# Elastic constant C33, transverse speed of sound and mean nearest-neighbour distance of crystals of space group P31m

For 20 crystals of space group P31m we have calculated the elastic constant C33, transverse speed of sound and mean nearest-neighbour distance with MACE-MPA-0, and the runs were done in MACE 0.3.16. The results are tabulated below.

```
crystal,C33 (GPa),transverse speed of sound (km/s),mean nearest-neighbour distance (Å)
Ta5SiC6,419,2.390,2.033
TaNbN,380,2.912,2.162
Al3Ga2InN6,352,4.456,1.935
Ti5SiC6,300,4.560,1.997
HfV2Si3C6,255,3.915,1.917
ScGa3In2N6,254,3.053,2.007
Sc2AlGa3N6,241,3.834,1.957
Zn5CuO6,185,2.437,1.998
GeSn6C5,178,2.582,2.244
GePb6C5,143,1.900,2.345
Al3Ga2InAs6,134,2.604,2.498
Ga3B2SbAs3N3,115,2.344,1.931
Sc2AlGa3P6,108,2.833,2.411
Zn6Te5O,101,1.933,2.387
Mg3Si2GeAs6,100,1.927,2.426
Mg3Zn2CdSe6,81,2.130,2.548
Sc2AlGa3P5N,80,2.106,2.256
Li4CS6O,66,3.210,2.028
NiBi2,59,1.145,2.675
Mg3Si2GeSb6,55,1.257,2.652
```

On the whole, crystals with a higher transverse speed of sound have a smaller mean nearest-neighbour distance. The tendency is not without exceptions. TaNbN goes against this: its transverse speed of sound is higher than that of Ga3B2SbAs3N3 (2.912 km/s against 2.344 km/s), yet its mean nearest-neighbour distance is larger (2.162 Å against 1.931 Å). The mean nearest-neighbour distance is largest for NiBi2 (2.675 Å) and smallest for HfV2Si3C6 (1.917 Å).